For 10 films with (0001) faces, the density of states near the Fermi level and surface energy below were calculated with r2SCAN in the unnamed code.

| crystal | crystal structure | film | DOS within 0.2 eV of the Fermi level (states/eV per atom) | surface energy (J/m²) |
|---|---|---|---|---|
| ZrFe6Ge4(0001) | R-3m | 13.1 Å | 0.44 | 1.51 |
| Ag3Au2(0001) | R-3m | 11.8 Å | 0.27 | 1.06 |
| Ag2Au7(0001) | P-31m | 14.2 Å | 0.27 | 0.80 |
| Co(0001) | hcp | 17.9 Å | 0.69 | 2.24 |
| Pt2Si3(0001) | P6_3/mmc | 18.1 Å | 0.28 | 1.28 |
| InCu3O2(0001) | R-3m | 16.2 Å | 0.03 | 0.17 |
| Ru3Mo(0001) | P6_3/mmc | 12.9 Å | 0.89 | 2.54 |
| Cu2Sn3(0001) | P6_3/mmc | 18.8 Å | 0.34 | 0.61 |
| Os(0001) | hcp | 13.0 Å | 0.65 | 3.18 |
| Ti(0001) | P6/mmm | 9.3 Å | 0.95 | 2.04 |

Crystals with a higher density of states near the Fermi level mostly have a higher surface energy. Ti(0001) runs against this: its density of states near the Fermi level is higher than that of Os(0001) (0.95 states/eV per atom against 0.65 states/eV per atom), but its surface energy is lower (2.04 J/m² against 3.18 J/m²). The highest density of states near the Fermi level belongs to Ti(0001), the lowest to InCu3O2(0001).